This table gives calculated values of the elastic constant C13, formation energy and shear modulus for 11 crystals of space group P3m1. The calculations used PET-OMat-S+D3(BJ) and were carried out in UPET. The column for mean atomic mass is derived from the composition of each crystal rather than from the calculations.

| crystal | C13 (GPa) | formation energy (eV/atom) | shear modulus (GPa) | mean atomic mass (u) |
|---|---|---|---|---|
| HfSiC2 | 99 | -0.138 | 38 | 57.65 |
| Al6Ga2Te2Se3S3 | 10 | -0.580 | 19 | 55.60 |
| ZrHfSnSe6 | 12 | -1.019 | 24 | 95.81 |
| Hf2Se3S | 12 | -1.430 | 28 | 104.33 |
| GaIn3Te2S2 | 14 | -0.416 | 15 | 91.69 |
| AlGa2In3As6 | 32 | -0.215 | 29 | 80.03 |
| Al4Ga2Sb4AsP | 30 | -0.155 | 31 | 70.03 |
| Cd2SeS | 39 | -0.610 | 15 | 83.96 |
| BiSbSe2 | 27 | -0.295 | 18 | 122.17 |
| Al2GaSbP2 | 42 | -0.288 | 33 | 51.23 |
| Zr2SeS3 | 11 | -1.589 | 27 | 59.60 |

- The elastic constant C13 ranges from 10 GPa for Al6Ga2Te2Se3S3 to 99 GPa for HfSiC2.
- A higher elastic constant C13 is, for the most part, accompanied by a higher formation energy.
- A counterexample is provided by Cd2SeS and BiSbSe2. With an elastic constant C13 of 39 GPa, Cd2SeS exceeds the 27 GPa of BiSbSe2 in this respect, yet its formation energy is lower: -0.610 eV/atom, as opposed to -0.295 eV/atom for BiSbSe2.
- A further exception is found for Hf2Se3S and Al6Ga2Te2Se3S3: Hf2Se3S has the higher elastic constant C13 of the two (12 GPa against 10 GPa), yet its formation energy of -1.430 eV/atom is lower than that of Al6Ga2Te2Se3S3 (-0.580 eV/atom).
- Among the crystals in the table, 6 contain selenium. Their mean elastic constant C13 is 18 GPa, compared with 43 GPa for the remainder.

These calculations make no statement about whether the crystals can all be obtained, and certain of them are known only as computed structures.